**Calculated band gap, bulk modulus and density of crystals of space group Cmmm**

The table below lists the calculated band gap, bulk modulus and density of 10 crystals of space group Cmmm, obtained with PBE in GPAW 26.7.0.

```
crystal,band gap (eV),bulk modulus (GPa),density (g/cm³)
WMo,0.00,281.19,14.569
Sc2AlInN4,0.96,192.94,5.372
Ta3Nb,0.00,188.54,14.460
HfW,0.00,181.48,16.283
TaAl,0.00,157.01,10.258
TaVAl6,0.00,126.14,5.289
MgZnF4,4.81,94.88,3.892
RbNa3F4,5.38,37.12,3.037
Na2YTe2F,0.95,35.72,3.922
RbK3F4,5.80,27.96,2.781
```

Looking down the table, the crystals with a higher bulk modulus mostly show a higher density as well. Sc2AlInN4 does not fit this tendency: its bulk modulus is higher than that of HfW (192.94 GPa against 181.48 GPa), yet its density is lower (5.372 g/cm³ against 16.283 g/cm³).

The 4 crystals that contain fluorine have a mean bulk modulus of 48.92 GPa, compared with 187.88 GPa for the rest. The highest bulk modulus in the table belongs to WMo (281.19 GPa), and the lowest to RbK3F4 (27.96 GPa).